Calculated volume per atom, density of states near the Fermi level, formation energy and density of crystals that contain tungsten

For each of 15 crystals that contain tungsten, the table gives the volume per atom, density of states near the Fermi level, formation energy and density as calculated with PBE in SIESTA 5.4.2.

| crystal | volume per atom (Å³) | DOS within 0.2 eV of the Fermi level (states/eV per atom) | formation energy (eV/atom) | density (g/cm³) |
|---|---|---|---|---|
| HfWS8 (P422) | 19.38 | 0.30 | -0.5908 | 5.3 |
| HfWS4 (P-4m2) | 18.69 | 0.75 | -0.7441 | 7.3 |
| WSi2 (fluorite) | 17.14 | 0.82 | 0.5467 | 7.7 |
| TiWGe (R3m) | 16.38 | 1.04 | 0.1613 | 10.3 |
| HfWSi4 (Cmmm) | 14.90 | 0.33 | -0.3122 | 8.8 |
| Ru3W2 (I4/mmm) | 14.89 | 0.94 | 0.1477 | 15.0 |
| WSiGe (P4/nmm) | 14.68 | 0.20 | -0.1091 | 10.7 |
| Ta2WSi6 (C222) | 14.37 | 0.30 | -0.4036 | 9.2 |
| TiWSi4 (Cmmm) | 13.99 | 0.38 | -0.3916 | 6.8 |
| HfWMoC2 (R3m) | 12.79 | 0.69 | -0.2313 | 12.5 |
| WMoC (I-4m2) | 12.50 | 0.42 | -0.0805 | 12.9 |
| AgWO3 (cubic perovskite) | 12.25 | 0.23 | -1.4588 | 9.2 |
| Hf3WC4 (R-3m) | 11.99 | 0.21 | -0.7636 | 13.3 |
| Cr3Al2WC2 (P3m1) | 11.79 | 0.81 | -0.1490 | 7.4 |
| ZrWC2 (R-3m) | 11.60 | 0.29 | -0.4997 | 10.7 |

Crystals with a higher formation energy tend to have a higher density of states near the Fermi level. The trend does not hold for WSiGe relative to HfWS4: formation energy -0.1091 eV/atom against -0.7441 eV/atom, density of states near the Fermi level 0.20 states/eV per atom against 0.75 states/eV per atom. The crystal with the higher formation energy thus has the lower density of states near the Fermi level.